Mean nearest-neighbour distance, effective hole mass and effective electron mass across crystals of space group P2_1

This table holds calculated values of the mean nearest-neighbour distance, effective hole mass and effective electron mass for 6 crystals of space group P2_1. The calculations were done in the unnamed code at the PBE level.

```
crystal     mean nearest-neighbour distance (Å)  hole mass (mₑ)  electron mass (mₑ)
Ca2YInTe5                                 2.984             0.3                0.29
MgZnSi2P4                                 2.306             0.4                0.30
Ba2Al4AsP3                                2.591             0.6                0.51
ZrSiO4                                    1.796             1.7                1.28
YTaO4                                     2.042             1.8                1.59
YNbO4                                     2.017             2.0                2.04
```

- Crystals with a larger effective electron mass mostly have a smaller mean nearest-neighbour distance, although this is a tendency rather than a strict rule.
- An exception appears with Ba2Al4AsP3 and MgZnSi2P4. The mean nearest-neighbour distance of Ba2Al4AsP3 is larger (2.591 Å, against 2.306 Å for MgZnSi2P4), even though Ba2Al4AsP3 has the larger effective electron mass (0.51 mₑ, against 0.30 mₑ).
- The mean nearest-neighbour distance ranges from 1.796 Å for ZrSiO4 up to 2.984 Å for Ca2YInTe5.